# Maximum zone-centre phonon frequencies without LO shift of crystals of space group C2/m

9 crystals of space group C2/m listed. Their maximum zone-centre phonon frequencies without LO shift were calculated with rigid-ion Morse, run in LAMMPS 22 Jul 2025. The mean atomic mass column comes from the formula, not from the calculations.

```
crystal    max. phonon at Γ, no LO shift (cm⁻¹)  mean atomic mass (u)
Mg2TiGeO6                                834.15                    27
MgGeO3                                   886.07                    29
Al2O3                                    932.73                    20
Ba4ZrSnO8                                886.41                    63
Zr3GeO8                                  955.01                    40
Mg4SiSnO8                                823.82                    27
SiGe2SnO8                                961.39                    35
SiGeSn2O8                                929.45                    39
TiZn2SnO6                                831.84                    39
```

Largest value of maximum zone-centre phonon frequency without LO shift is for SiGe2SnO8 (961.39 cm⁻¹). Smallest is for Mg4SiSnO8 (823.82 cm⁻¹). In this table, maximum zone-centre phonon frequency without LO shift does not track mean atomic mass in any visible way. Of these crystals, 3 contain magnesium. Their maximum zone-centre phonon frequencies without LO shift average 848.01 cm⁻¹, against 916.14 cm⁻¹ for the others.